Worked example with crystals that contain cadmium and their density, volume per atom, formation energy and minimum direct gap

For this exercise we took 16 crystals that contain cadmium and calculated their density, volume per atom, formation energy and minimum direct gap with r2SCAN, using VASP. The results are in the table.

```
crystal,structure,density (g/cm³),volume per atom (Å³),formation energy (eV/atom),minimum direct gap (eV)
MgCdSn2O6,R3,6.441,12.12,-2.000,2.5
MgCdGeSnO6,R3,6.424,10.96,-1.960,2.3
Mg2ZnCdSe4,Cm,4.345,25.90,-1.126,2.0
ZnCd2SeS2,Imm2,4.909,24.43,-0.824,1.6
MgZnCd2Te4,P3m1,5.155,33.22,-0.669,1.5
Cd2Ge2N3Cl3,R3,5.142,16.74,-0.309,1.5
Cd3SeS2,Cm,5.001,26.58,-0.778,1.3
MgIn4CdSe8,F-43m,5.516,26.40,-0.811,1.1
ZnCdSnO3,Pmm2,5.493,17.36,-1.229,1.0
ZnCd3Te2Se2,Amm2,5.587,30.31,-0.637,0.9
Zn4CdTe4Se,R3m,5.587,28.63,-0.584,0.8
Cd5Te3Se2,R3m,5.599,32.71,-0.620,0.7
ZnCd2HgSe4,Pm,6.101,27.45,-0.627,0.6
Cd4Te2SeS,R3m,5.454,31.05,-0.633,0.5
CdAg2SnS4,Ama2,4.852,24.60,-0.450,0.4
Cd2AsI,R3m,5.199,34.07,-0.401,0.2
```

Next we compared the formation energy with the minimum direct gap. Crystals with a higher formation energy mostly had a smaller minimum direct gap, though not in every case. Not all crystals followed this. Compared with Cd4Te2SeS, Cd2Ge2N3Cl3 had a higher formation energy, −0.309 eV/atom against −0.633 eV/atom, and still a larger minimum direct gap, 1.5 eV against 0.5 eV. We found a further exception when we compared MgZnCd2Te4 with ZnCdSnO3. The formation energy of MgZnCd2Te4 was higher, at −0.669 eV/atom against −1.229 eV/atom, while its minimum direct gap was larger, at 1.5 eV against 1.0 eV.